The table lists the elastic constant C11, Poisson's ratio and volume per atom of 19 crystals of three elements, calculated with Stillinger-Weber in LAMMPS.

```
crystal	structure	C11 (GPa)	Poisson's ratio	volume per atom (Å³)
Cd4HgTe5	I-4	65	0.3081	33.92
Hg2TeS	R3m	71	0.3565	29.02
Zn2HgTe3	I-4m2	77	0.3369	30.06
ZnCd2Te3	I-4m2	79	0.3115	31.99
Hg4Se3S	P3m1	84	0.3389	27.34
Cd2HgSe3	P3m1	91	0.2845	27.84
Zn6Te5Se	P3m1	92	0.3248	27.38
Cd7HgSe8	P3m1	95	0.2667	27.74
Cd2SeS	I-42d	97	0.2398	26.22
Hg6SeS5	P3m1	98	0.3415	25.59
Zn3HgSe4	P3m1	104	0.3200	24.02
CdHg4S5	P3m1	105	0.3211	25.07
Zn5Se4S	I-4m2	108	0.3135	22.23
ZnCdSe2	P3m1	112	0.2860	25.08
Zn4SeS3	P-43m	114	0.3245	20.81
Cd6SeS5	P3m1	115	0.2285	25.29
Zn5Se2S3	I-4m2	121	0.3420	21.03
Zn2TeSe	P3m1	132	0.3163	25.64
CdZnS2	P-4m2	137	0.3029	22.16
```

Sorting by Poisson's ratio leaves the elastic constant C11 without a recognizable pattern. The 9 crystals that contain cadmium have a mean Poisson's ratio of 0.2832, the others a mean of 0.3315. The Poisson's ratio ranges from 0.2285 for Cd6SeS5 to 0.3565 for Hg2TeS. A close match in Poisson's ratio (0.3115 for ZnCd2Te3, 0.3163 for Zn2TeSe) comes with a clear difference in elastic constant C11 (79 GPa for ZnCd2Te3, 132 GPa for Zn2TeSe).